For 8 crystals that contain sodium, the mean nearest-neighbour distance and band gap were calculated with VASP at the PBE level. The results are given in the table.

```
crystal      structure  mean nearest-neighbour distance (Å)  band gap (eV)
K4NaAgCl6         Cmmm                               2.9012            2.8
NaLaTi2O6        Fm-3m                               2.1115            1.8
Na4Ag2SbAs        Amm2                               2.8675            0.6
Na4MgTe2Br2     I4/mmm                               2.8707            0.5
Na2CoSiO4         C2/m                               1.9852            0.2
Rb3NaO12         I-42m                               1.7467            0.0
NaAgH2O2            Pm                               1.4567            0.0
NaHgCl2         P4/mmm                               2.8462            0.0
```

The extremes of the mean nearest-neighbour distance are given by K4NaAgCl6 with 2.9012 Å at the upper end and by NaAgH2O2 with 1.4567 Å at the lower end. Where the band gap is larger, the mean nearest-neighbour distance is mostly larger too.

Not every pair fits. For NaLaTi2O6 the band gap is 1.8 eV and the mean nearest-neighbour distance is 2.1115 Å. For Na4MgTe2Br2 they are 0.5 eV and 2.8707 Å. The mean nearest-neighbour distance of NaLaTi2O6 is smaller, although its band gap is larger. A further exception is observed for Na2CoSiO4 and NaHgCl2: the band gap of Na2CoSiO4 is larger (0.2 eV against 0.0 eV), but its mean nearest-neighbour distance is smaller than that of NaHgCl2 (1.9852 Å against 2.8462 Å).

It should be kept in mind that the synthesis of all these crystals is not demonstrated by such calculations, and some are known only on paper.